# Density and formation energy calculated for crystals of 5 elements

For each of 8 crystals of 5 elements, the following table gives the density and formation energy as calculated with PBE in VASP 6.6.1. It should be kept in mind that such calculations do not tell whether every one of these crystals can be made. Several exist only on paper.

| crystal | structure | density (g/cm³) | formation energy (eV/atom) |
|---|---|---|---|
| Mn4FeCo4Ni4Cu3 | I4mm | 8.404 | 0.0408 |
| Mn6ZnHgCN | P4mm | 8.411 | -0.0845 |
| Ti2WMoCN | Pmm2 | 8.764 | -0.5954 |
| MgZnCd2Te3Se | Pmm2 | 4.995 | -0.6072 |
| YScAl2In2N6 | C2 | 5.952 | -0.7483 |
| K4TaBiSb2O12 | I4/mmm | 6.011 | -1.6789 |
| CsRb2KI2Br2 | I-4m2 | 3.182 | -1.7024 |
| LaTiAlGeO6 | F-43m | 5.608 | -2.6723 |

In most cases, a higher density goes together with a higher formation energy. One deviation concerns Ti2WMoCN and Mn4FeCo4Ni4Cu3, where the density is higher for Ti2WMoCN (8.764 g/cm³, compared with 8.404 g/cm³ for Mn4FeCo4Ni4Cu3) but the formation energy of Ti2WMoCN (-0.5954 eV/atom) is lower than that of Mn4FeCo4Ni4Cu3 (0.0408 eV/atom). Another exception concerns K4TaBiSb2O12 and MgZnCd2Te3Se: K4TaBiSb2O12 has the higher density of the two (6.011 g/cm³ versus 4.995 g/cm³), yet its formation energy (-1.6789 eV/atom) is lower than that of MgZnCd2Te3Se (-0.6072 eV/atom). The 3 crystals that contain nitrogen have a mean formation energy of -0.4761 eV/atom, compared with -1.3240 eV/atom for the rest. Among these crystals, Mn4FeCo4Ni4Cu3 has the highest formation energy, 0.0408 eV/atom, and LaTiAlGeO6 the lowest formation energy, -2.6723 eV/atom.